Using r2SCAN in the unnamed code, we calculated the effective electron mass and formation energy of 7 crystals that contain fluorine, and the results are listed below. The column for mean atomic mass is taken from the formula of each crystal, not from the calculations.

```
crystal    structure  electron mass (mₑ)  formation energy (eV/atom)  mean atomic mass (u)
Sr2CaMgF8     I4/mmm                0.59                       -4.03                  32.6
Ca3ZnF8        Pm-3m                0.57                       -3.77                  28.1
CaPb3F8        Pm-3m                1.86                       -2.97                  67.8
Rb5KF6          C2/m                0.49                       -2.88                  48.4
Cs3KF4         Pm-3m                0.46                       -2.84                  64.2
AgBiF4          Cmmm                0.82                       -2.00                  65.5
AuBiF4          Cmmm                0.66                       -1.67                  80.3
```

Crystals with a higher mean atomic mass tend to have a higher formation energy as well, though there are exceptions. Exceptions exist. For CaPb3F8, the mean atomic mass is 67.8 u and the formation energy -2.97 eV/atom, for Cs3KF4 they are 64.2 u and -2.84 eV/atom, so the mean atomic mass of CaPb3F8 is higher while its formation energy is lower. A mean formation energy of -3.59 eV/atom applies to the 3 crystals that contain calcium, against -2.35 eV/atom for all other entries.